## Mean nearest-neighbour distance and density of states near the Fermi level across elemental crystals

We now look at 8 elemental crystals. Their mean nearest-neighbour distance and density of states near the Fermi level, as given below, come from r2SCAN+rVV10 calculations carried out in VASP.

| crystal | structure | mean nearest-neighbour distance (Å) | DOS within 0.2 eV of the Fermi level (states/eV per atom) |
|---|---|---|---|
| P | R-3m | 2.29 | 0.14 |
| Fe | hcp | 2.38 | 1.16 |
| Si | Pm-3m | 2.53 | 0.39 |
| Ru | fcc | 2.67 | 1.03 |
| Ir | bcc | 2.68 | 1.06 |
| Se | Pm-3m | 2.80 | 0.48 |
| Ti | bcc | 2.81 | 2.19 |
| Sc | hcp | 3.22 | 1.91 |

Crystals with a larger mean nearest-neighbour distance mostly have a higher density of states near the Fermi level as well, although this is a tendency rather than a strict rule. Not every pair follows this. Although Se has a larger mean nearest-neighbour distance than Fe (2.80 Å against 2.38 Å), its density of states near the Fermi level is lower (0.48 states/eV per atom against 1.16 states/eV per atom). The mean nearest-neighbour distance of Se (2.80 Å) is close to that of Ti (2.81 Å). Their density of states near the Fermi level, however, is quite different, 0.48 states/eV per atom for Se and 2.19 states/eV per atom for Ti.